This table lists 12 crystals that contain germanium together with their mean nearest-neighbour distance, formation energy, minimum optical phonon frequency and density, each computed with rVV10 as implemented in the unnamed plane-wave code.

```
crystal      structure  mean nearest-neighbour distance (Å)  formation energy (eV/atom)  min. optical phonon at Γ (cm⁻¹)  density (g/cm³)
GeSnSe4          P-3m1                               2.7176                       -0.17                             25.0              5.6
ZnGeSe2           P4mm                               2.6055                       -0.09                            -40.7              4.9
Ga2GeTe4          R-3m                               2.8538                       -0.14                            -54.8              6.0
Ga2GeBi2Te7      P-3m1                               2.9949                       -0.15                            -72.7              6.7
Ge3Se2S4         P-3m1                               2.5053                       -0.21                             21.6              4.3
GeSnBi4S8         C2/m                               2.7804                       -0.49                            -58.3              5.9
Ge2Bi2Te5        P-3m1                               3.0282                       -0.15                             29.3              6.7
Al2Ge2O5         P-3m1                               2.0875                       -1.92                           -151.1              4.5
Ge4Se3S             Pm                               2.5678                       -0.30                             27.5              4.8
AlGeTe3          P-31m                               2.6478                       -0.21                             52.4              5.2
Ge4NClF4            Cm                               1.9966                       -1.39                             11.2              3.4
GeBi2Sb2Te7      P-3m1                               3.0997                       -0.16                            -25.9              6.6
```

Of the crystals considered, AlGeTe3 has the highest minimum optical phonon frequency, at 52.4 cm⁻¹, whereas Al2Ge2O5 has the lowest, at -151.1 cm⁻¹. Comparison of the density with the minimum optical phonon frequency reveals no consistent trend across these crystals. In the table of phonon frequencies, a negative value represents an imaginary frequency. Its presence shows that the structure, as given, is not stable. It should be borne in mind that such calculations cannot show whether every crystal considered here can be made, and some are purely hypothetical.